Calculated density, volume per atom and band gap of crystals that contain nitrogen

For 9 crystals that contain nitrogen we collect here the density, volume per atom and band gap, obtained from calculations with LDA in CP2K 2026.2. It should be kept in mind that the mean atomic mass follows from the formula alone and is not a computed result.

\begin{tabular}{lrrrrr}
\hline
crystal & structure & density (g/cm³) & volume per atom (Å³) & band gap (eV) & mean atomic mass (u) \\
\hline
Ga2BiN3 & P3m1 & 7.896 & 13.68 & 0.000 & 65.07 \\
AlP5N6 & P-6m2 & 2.950 & 12.47 & 0.000 & 22.16 \\
AlB2N3 & Fmm2 & 2.390 & 10.50 & 2.251 & 15.10 \\
Ti2N & I4\_1/amd & 5.043 & 12.04 & 0.000 & 36.58 \\
Sc4N3F3 & C2 & 3.790 & 12.22 & 1.761 & 27.88 \\
In4SbP2N & R3m & 5.622 & 24.25 & 0.000 & 82.12 \\
GaAl3N4 & I-42m & 4.117 & 10.42 & 3.365 & 25.84 \\
ZrInN2 & P4/mmm & 7.930 & 12.25 & 0.000 & 58.51 \\
GaB5As2N4 & P3m1 & 4.102 & 11.12 & 0.000 & 27.47 \\
\hline
\end{tabular}

Of the crystals in the table, ZrInN2 has the highest density, at 7.930 g/cm³, and AlB2N3 the lowest, at 2.390 g/cm³. As a rule, crystals with a higher mean atomic mass also tend to have a higher density, though the tendency is not strict. One exception is Sc4N3F3: its mean atomic mass of 27.88 u is higher than that of GaAl3N4 (25.84 u), but its density, 3.790 g/cm³, is lower than the 4.117 g/cm³ of GaAl3N4. The volume per atom explains the result. It is 12.22 Å³ for Sc4N3F3 and 10.42 Å³ for GaAl3N4, and this difference more than makes up for the heavier atoms of Sc4N3F3, so Sc4N3F3 has the lower density. The pair of In4SbP2N and ZrInN2 also runs against the trend. The mean atomic mass of In4SbP2N is higher, at 82.12 u compared with 58.51 u for ZrInN2, but its density of 5.622 g/cm³ is lower than the 7.930 g/cm³ found for ZrInN2. Why is In4SbP2N less dense than ZrInN2 when its atoms are heavier? They take up more room, 24.25 Å³ per atom against 12.25 Å³, and since density is mass over volume, that settles it. A useful split is between the 3 crystals that contain aluminium and the others. The mean density is 3.152 g/cm³ for the former and 5.731 g/cm³ for the latter.